Below are the ionisation energy, electron affinity, mean nearest-neighbour distance and minimum direct gap of 9 films that contain selenium. They were calculated, not measured. The method was r2SCAN, and the program was VASP 6.6.1.

```json
[
  {"crystal": "HgSe(110)", "crystal structure": "zinc blende", "film": "8.7 Å", "ionisation energy (eV)": 5.538, "electron affinity (eV)": 4.71, "mean nearest-neighbour distance (Å)": 2.600, "minimum direct gap (eV)": 0.83},
  {"crystal": "PtSnSe(001)", "crystal structure": "P2_13", "film": "6.4 Å", "ionisation energy (eV)": 5.441, "electron affinity (eV)": 4.60, "mean nearest-neighbour distance (Å)": 2.525, "minimum direct gap (eV)": 0.99},
  {"crystal": "ZnHgTeSe(11-20)", "crystal structure": "P3m1", "film": "10.8 Å", "ionisation energy (eV)": 5.555, "electron affinity (eV)": 4.42, "mean nearest-neighbour distance (Å)": 2.524, "minimum direct gap (eV)": 1.13},
  {"crystal": "Cd2SeS(11-20)", "crystal structure": "R-3m", "film": "3.9 Å", "ionisation energy (eV)": 5.524, "electron affinity (eV)": 4.19, "mean nearest-neighbour distance (Å)": 2.527, "minimum direct gap (eV)": 1.33},
  {"crystal": "Cu2GeSe3(100)", "crystal structure": "Imm2", "film": "4.0 Å", "ionisation energy (eV)": 4.900, "electron affinity (eV)": 4.08, "mean nearest-neighbour distance (Å)": 2.318, "minimum direct gap (eV)": 0.82},
  {"crystal": "InAgSe2(110)", "crystal structure": "I-42d", "film": "4.3 Å", "ionisation energy (eV)": 6.125, "electron affinity (eV)": 3.89, "mean nearest-neighbour distance (Å)": 2.541, "minimum direct gap (eV)": 2.36},
  {"crystal": "Zn2TeSe(11-20)", "crystal structure": "R3m", "film": "8.3 Å", "ionisation energy (eV)": 5.687, "electron affinity (eV)": 3.47, "mean nearest-neighbour distance (Å)": 2.458, "minimum direct gap (eV)": 2.21},
  {"crystal": "Zn3SeS2(11-20)", "crystal structure": "P3m1", "film": "7.7 Å", "ionisation energy (eV)": 6.198, "electron affinity (eV)": 3.40, "mean nearest-neighbour distance (Å)": 2.297, "minimum direct gap (eV)": 2.80},
  {"crystal": "SrSe(110)", "crystal structure": "rock salt", "film": "11.0 Å", "ionisation energy (eV)": 4.181, "electron affinity (eV)": 2.05, "mean nearest-neighbour distance (Å)": 3.063, "minimum direct gap (eV)": 2.13}
]
```

Where the minimum direct gap is larger, the electron affinity is mostly smaller. PtSnSe(001) does not fit this pattern when set beside Cu2GeSe3(100). Its minimum direct gap is larger, 0.99 eV against 0.82 eV. Its electron affinity is larger, 4.60 eV against 4.08 eV. The tendency also fails for InAgSe2(110) relative to SrSe(110). Here InAgSe2(110) is the crystal with the larger minimum direct gap, 2.36 eV as opposed to 2.13 eV. Its electron affinity, however, is larger than that of SrSe(110), with 3.89 eV as opposed to 2.05 eV. The electron affinity ranges from 2.05 eV for SrSe(110) to 4.71 eV for HgSe(110).